Each row gives one of 20 films with (100) faces. The columns hold the work function, surface energy and density of states near the Fermi level, as calculated with PBEsol in GPAW 26.7.0.

\begin{tabular}{lrrrrr}
\hline
crystal & crystal structure & film & work function (eV) & surface energy (J/m²) & DOS within 0.2 eV of the Fermi level (states/eV per atom) \\
\hline
HfH2(100) & I4/mmm & 6.9 Å & 3.254 & 2.11 & 0.34 \\
TiSiGe(100) & C2/m & 20.6 Å & 4.235 & 1.60 & 0.34 \\
Li2Sn5(100) & P4/mbm & 15.2 Å & 3.790 & 0.54 & 0.35 \\
ZrHfTi4N6(100) & C2/m & 9.2 Å & 3.373 & 2.96 & 0.35 \\
YNiSi3(100) & Cmmm & 7.8 Å & 4.312 & 1.70 & 0.46 \\
WP(100) & Pnma & 11.4 Å & 4.985 & 2.52 & 0.46 \\
LaCo2B2(100) & I4/mmm & 3.6 Å & 3.547 & 2.43 & 0.48 \\
Hf4CN2(100) & I-4m2 & 11.3 Å & 3.134 & 1.78 & 0.49 \\
TiTaSi2Ge2(100) & C2 & 10.6 Å & 4.358 & 1.93 & 0.50 \\
NiRhAs(100) & P4/nmm & 7.1 Å & 4.875 & 1.76 & 0.61 \\
CuW(100) & P4/nmm & 4.8 Å & 3.982 & 2.86 & 0.77 \\
Ta2Se(100) & P4/nmm & 6.7 Å & 4.036 & 2.15 & 0.88 \\
CoWSi(100) & Pnma & 9.0 Å & 4.893 & 3.56 & 0.93 \\
LaMnSi(100) & P4/nmm & 8.0 Å & 2.902 & 1.33 & 0.97 \\
In2WMoAs2(100) & C2/m & 4.7 Å & 4.189 & 0.88 & 1.09 \\
WMo5(100) & P2/m & 5.4 Å & 4.056 & 3.46 & 1.24 \\
ZrTi(100) & Pmmn & 7.6 Å & 3.244 & 1.84 & 1.33 \\
Zr3Cu2Rh(100) & Cmmm & 4.5 Å & 3.684 & 1.72 & 1.35 \\
CoIr2(100) & Immm & 4.0 Å & 4.874 & 3.20 & 1.65 \\
Pd2Pt3(100) & C2/m & 12.0 Å & 5.249 & 1.89 & 1.79 \\
\hline
\end{tabular}

Averaged over the 3 crystals that contain hafnium, the density of states near the Fermi level is 0.39 states/eV per atom. Averaged over all others, it is 0.89 states/eV per atom. Knowing the density of states near the Fermi level of a crystal in this table says little about its work function.